Change in volume per atom and distance to the site's neighbours of point defects in crystals that contain vanadium

The table below lists the change in volume per atom and distance to the site's neighbours of 9 point defects in crystals that contain vanadium. All values were calculated with PET-OMat-S using UPET.

```
crystal   crystal structure                      defect  change in volume (%)  mean distance to neighbours (Å)
HfTi2VO8                 Pm  Ta-doped, cell of 24 atoms                   2.9                           1.9481
VAlO4                P6_3mc  Zn-doped, cell of 36 atoms                   2.4                           1.9288
GdVO4              I4_1/amd                       25% W                   2.4                           1.8701
TaV2            cubic Laves                      25% Sc                   2.3                           3.0439
VSi2                 P6_422                    11.1% Ti                   1.2                           2.6188
V2O5                   C2/c  Mo-doped, cell of 42 atoms                   0.9                           1.7998
ScV2AgO7                 C2   W-doped, cell of 33 atoms                   0.3                           1.8422
V2AlC              P6_3/mmc                    12.5% Zn                   0.1                           2.8260
RbVCl3             P6_3/mmc                     5.56% S                  −0.4                           2.3575
```

If we compare the distance to the site's neighbours with the change in volume per atom, no clear pattern appears in this set of crystals. The distance to the site's neighbours is almost the same for GdVO4 with 25% W and W-doped ScV2AgO7, at 1.8701 Å and 1.8422 Å. Their changes in volume per atom, 2.4 % and 0.3 %, differ clearly. The change in volume per atom ranges from −0.4 % for RbVCl3 with 5.56% S to 2.9 % for Ta-doped HfTi2VO8.